For 9 crystals of space group Cm that contain sulfur I computed the band gaps with LAK. The calculations were carried out in VASP, and the table summarizes the results. All calculations start from structures that I relaxed previously with r2SCAN. The mean atomic mass is given for reference and comes from the chemical formula, not from any calculation.

| crystal | mean atomic mass (u) | band gap (eV) |
|---|---|---|
| K2Na2H4SeS3 | 25.28 | 3.6 |
| Zn2CdHgS4 | 71.50 | 1.6 |
| Bi2Sb2Te4SeS | 128.29 | 0.8 |
| Sn2Pb3Se3S2 | 116.01 | 0.7 |
| Sn4Se5S3 | 80.49 | 1.0 |
| Ga2Se2S | 65.89 | 1.4 |
| Cd6TeSeS4 | 84.11 | 0.0 |
| MgCd4HgSe4S2 | 87.88 | 1.4 |
| La4SeS3O4 | 66.23 | 1.8 |

In this set, the band gap is largest for K2Na2H4SeS3 and smallest for Cd6TeSeS4, at 3.6 eV and 0.0 eV respectively. The mean atomic mass and the band gap broadly run against each other in this table. A higher mean atomic mass usually comes with a smaller band gap. This does not hold for Bi2Sb2Te4SeS and Cd6TeSeS4. Although Bi2Sb2Te4SeS has the higher mean atomic mass (128.29 u against 84.11 u), its band gap (0.8 eV) is larger than that of Cd6TeSeS4 (0.0 eV). Calculations of this kind do not show whether all of these crystals can be made, and some of them exist only on paper.